Each row gives the calculated density, formation energy and volume per atom for one of 9 crystals that contain mercury. The calculations used PBEsol, run in VASP.

```
crystal,structure,density (g/cm³),formation energy (eV/atom),volume per atom (Å³)
HgPbO3,R-3c,10.721,-0.6734,14.1
ZnCdHgSe3,C222_1,6.449,-0.4591,26.4
Fe2HgS4,spinel,6.217,-0.3569,16.8
HgPb5TeSe5,P3m1,6.993,-0.3159,34.8
Cd3Hg3Te5Se,P3m1,6.852,-0.2683,33.4
Ga2HgTe4,I-4,6.440,-0.2614,31.3
Hg3Se2S,Imm2,7.881,-0.1887,27.8
HgGeSe2,Pmn2_1,7.612,-0.1446,23.5
Hg2GeSnBi3P,P1,8.260,0.1315,31.4
```

At the two ends of the range in density stand HgPbO3, with 10.721 g/cm³, and Fe2HgS4, with 6.217 g/cm³. The data give no clear trend of density with formation energy.